## Calculated volume per atom and Debye temperature for crystals that contain bismuth

Here we collect 15 crystals that contain bismuth and list their volume per atom and Debye temperature. All values were calculated with PET-OMat-S, using UPET.

| crystal | volume per atom (Å³) | elastic Debye temperature (K) |
|---|---|---|
| K3Bi2SbO9 (P4/mmm) | 14.98 | 463.8 |
| LuV2BiO8 (I-4) | 12.36 | 398.1 |
| ScBBi2O6 (R3) | 14.44 | 292.1 |
| Al3BiSbAs (P3m1) | 28.94 | 265.7 |
| AlFe4Pd2Bi (R3m) | 14.98 | 256.9 |
| Ga4BiSbAsP (Cm) | 26.93 | 250.5 |
| LaNiBi (half-Heusler) | 25.45 | 231.1 |
| Cs2NaBiF6 (Fm-3m) | 20.34 | 214.8 |
| AlInBiAs (Pmm2) | 31.28 | 202.2 |
| NiPdBi2 (P-3m1) | 21.44 | 200.7 |
| ScGeBiTe4 (Cmme) | 32.06 | 199.8 |
| BaMnBiP (I4/mmm) | 27.52 | 180.3 |
| LuBi (rock salt) | 30.44 | 167.1 |
| In3Bi2P (P3m1) | 35.43 | 161.3 |
| Cu2AuBi3 (P-3m1) | 23.40 | 145.2 |

A larger volume per atom usually goes with a lower Debye temperature in this table. This is a tendency, and it has exceptions. A counterexample is AlInBiAs, which has a larger volume per atom than Cu2AuBi3 (31.28 Å³ against 23.40 Å³) and still a Debye temperature that is higher (202.2 K against 145.2 K).

If we sort the table by volume per atom, In3Bi2P comes out on top with 35.43 Å³ and LuV2BiO8 at the bottom with 12.36 Å³. The 3 crystals that contain oxygen have a mean volume per atom of 13.93 Å³. For the others the mean is 26.52 Å³.

A word of caution: whether all of these crystals can be made is not something these calculations reveal. Some exist only on paper.